The values in the table were not taken from experiment but calculated with optB88-vdW in CP2K: they gave the effective hole mass and effective electron mass of 9 crystals that contain sulfur. The calculations started from structures that had been relaxed with PBE+D3(BJ). The column for mean atomic mass did not come from the calculations. It was worked out from the formula.

```
crystal     structure  hole mass (mₑ)  electron mass (mₑ)  mean atomic mass (u)
In3Se2S            Cm           0.124               0.077                  89.1
In4SeS3          P3m1           0.193               0.109                  79.3
Hf2Se3S          P3m1           0.267               0.474                 104.3
Hf3TeSe2S3       P31m           0.268               0.500                 101.9
Hf3Se2S4        P-3m1           0.314               0.546                  91.3
Hf3SeS5          P3m1           0.321               0.578                  86.1
Sn3SeS5          P3m1           0.584               0.368                  66.2
WMoS4           P-6m2           0.677               0.556                  68.0
Mo4SeS7          P3m1           0.963               0.664                  57.3
```

Reading down the column, we found the largest effective electron mass for Mo4SeS7 (0.664 mₑ) and the smallest effective electron mass for In3Se2S (0.077 mₑ). Crystals with a larger effective hole mass mostly had a larger effective electron mass as well, though the tendency was not strict. For Sn3SeS5 compared with Hf3TeSe2S3, the tendency was reversed. The effective hole mass was 0.584 mₑ against 0.268 mₑ, while the effective electron mass was 0.368 mₑ against 0.500 mₑ, so Sn3SeS5 had the larger effective hole mass and still the smaller effective electron mass.